## Crystals that contain silicon: shear modulus, Poisson's ratio and transverse speed of sound

We report here the shear modulus, Poisson's ratio and transverse speed of sound of 9 crystals that contain silicon, as calculated at the MACE-MPA-0 level in MACE 0.3.16.

| crystal | structure | shear modulus (GPa) | Poisson's ratio | transverse speed of sound (km/s) |
|---|---|---|---|---|
| NbWSi4 | I4_1/amd | 164.44 | 0.230 | 4.6 |
| Ta3MoSi2 | Fmm2 | 109.01 | 0.315 | 3.0 |
| NbSiN2 | P3m1 | 101.62 | 0.308 | 4.3 |
| TiWSiC | R3m | 76.50 | 0.320 | 3.0 |
| SnSiO3 | cubic perovskite | 63.03 | 0.347 | 3.2 |
| Nb7NiSi8 | Pm | 59.68 | 0.347 | 3.0 |
| Ni3PdSi4 | R3 | 51.36 | 0.367 | 2.7 |
| SiGePb | Cm | 16.06 | 0.345 | 1.6 |
| Si5GePb2 | Cm | 15.72 | 0.357 | 1.7 |

In general, the shear modulus tends to be higher where the transverse speed of sound is higher. The comparison of SnSiO3 with Ta3MoSi2 runs counter to this trend. Although SnSiO3 has the higher transverse speed of sound of the two (3.2 km/s against 3.0 km/s), its shear modulus is lower (63.03 GPa against 109.01 GPa). The 3 crystals that contain niobium have a mean transverse speed of sound of 4.0 km/s, compared with 2.5 km/s for the remainder. The highest transverse speed of sound in the table is that of NbWSi4 (4.6 km/s), and the lowest is that of SiGePb (1.6 km/s).